The values in the table below are the gap between filled and empty levels and maximum atomic spin moment of 10 point defects in crystals that contain tellurium, calculated with HSEsol using VASP 6.6.1. The geometries come from an earlier relaxation with PBEsol, not from these calculations.

```
crystal	crystal structure	defect	gap between filled and empty levels (eV)	max. spin moment of an atom (μB)
InTlTe5	I-4	Te vacancy (4-fold site), cell of 27 atoms	0.000	0.000
MgCdTe2	P3m1	Bi-doped, cell of 36 atoms	0.000	0.033
ZnCdTe2	P3m1	Tl-doped, cell of 36 atoms	0.017	0.149
AlGaTe2	–	Ga-on-Te antisite (next to 3 Ga), sheet, cell of 36 atoms	0.125	0.150
CdTe	wurtzite	Cd vacancy, cell of 35 atoms	0.000	0.162
Sb4Te2SeS3	–	Sn-doped, sheet, cell of 40 atoms	0.409	0.176
Al6Te2Se3S	–	Sb-doped, sheet, cell of 36 atoms	1.045	0.293
CrGeTe3	–	16.7% Al, sheet	1.132	3.364
BiSbTe3	–	Mn-doped, sheet, cell of 20 atoms	0.059	4.197
MnTe	Cmc2_1	N interstitial, cell of 33 atoms	1.081	4.416
```

If you separate out the 3 crystals that contain cadmium, their mean gap between filled and empty levels is 0.006 eV, against 0.550 eV for the remaining ones. The gap between filled and empty levels follows the maximum atomic spin moment fairly well, in the sense that crystals whose maximum atomic spin moment is larger mostly have a larger gap between filled and empty levels too. The Cd vacancy in CdTe and Tl-doped ZnCdTe2 go against the trend. With a maximum atomic spin moment of 0.162 μB, the Cd vacancy in CdTe lies above Tl-doped ZnCdTe2 at 0.149 μB, while its gap between filled and empty levels is smaller, at 0.000 eV against 0.017 eV. The same happens with Mn-doped BiSbTe3 and Sn-doped Sb4Te2SeS3. At 4.197 μB, Mn-doped BiSbTe3 has a larger maximum atomic spin moment than Sn-doped Sb4Te2SeS3 (0.176 μB), but its gap between filled and empty levels (0.059 eV) is still smaller than that of Sn-doped Sb4Te2SeS3 (0.409 eV).